Calculated lattice parameter a and density of states near the Fermi level of crystals of space group Fm-3m that contain carbon

The table below lists the lattice parameter a and density of states near the Fermi level of 9 crystals of space group Fm-3m that contain carbon, as calculated with r2SCAN in the unnamed plane-wave code. The column giving the mean atomic mass follows from the formula and therefore carries no computational uncertainty.

```
crystal,a (Å),DOS within 0.2 eV of the Fermi level (states/eV per atom),mean atomic mass (u)
Ni6Cu2C,7.17,0.95,54.6
Zn2Ni6C,7.23,0.18,55.0
In2Ni6C,7.52,0.63,66.0
Cr6Cu2CN,7.55,1.27,46.5
AlFe6SnC2,7.68,0.70,50.5
Sc6In2CN,9.00,0.34,52.5
Sc6Cr2CN,9.02,0.43,40.0
Lu2Sc6CN,9.32,1.67,64.6
Y6Al2C,9.71,0.67,66.6
```

For this set of crystals, knowing the lattice parameter a gives little indication of the density of states near the Fermi level. For Ni6Cu2C and Zn2Ni6C the lattice parameter a is nearly identical (7.17 Å and 7.23 Å), while the density of states near the Fermi level differs noticeably (0.95 states/eV per atom and 0.18 states/eV per atom). A mean lattice parameter a of 7.31 Å is found for the 3 entries that contain nickel, compared with 8.71 Å for the rest of the table.